Crystals of space group C222: mean nearest-neighbour distance and density

Calculations with r2SCAN in VASP 6.6.1 gave the mean nearest-neighbour distance and density of 10 crystals of space group C222, which are collected in this table. The column of mean atomic mass was derived from the formulas alone.

```
crystal        mean atomic mass (u)  mean nearest-neighbour distance (Å)  density (g/cm³)
ZnBe2F6                        21.9                                 1.58             2.45
ZrHfSi2O8                      37.8                                 1.83             5.56
HfV3O8                         38.3                                 1.92             5.52
HfTi2VO8                       37.8                                 1.95             5.27
ScNb2GaO8                      35.7                                 1.96             4.64
Si3GeC2                        30.2                                 2.01             3.76
Hf3WO8                         70.6                                 2.04             8.66
Ti2Si3Ge                       42.1                                 2.53             4.84
ZrTi2TaSi4Ge4                  64.2                                 2.60             6.83
Ti2NbGe6                       69.4                                 2.66             7.25
```

Crystals with a higher mean atomic mass mostly had a larger mean nearest-neighbour distance as well. The tendency did not hold for HfV3O8 and Si3GeC2. HfV3O8 had a mean atomic mass of 38.3 u and a mean nearest-neighbour distance of 1.92 Å, while Si3GeC2 had 30.2 u and 2.01 Å, so the higher mean atomic mass came with the smaller mean nearest-neighbour distance. The mean atomic mass of Hf3WO8, 70.6 u, was close to that of Ti2NbGe6, 69.4 u. Their mean nearest-neighbour distances differed clearly, however: 2.04 Å against 2.66 Å.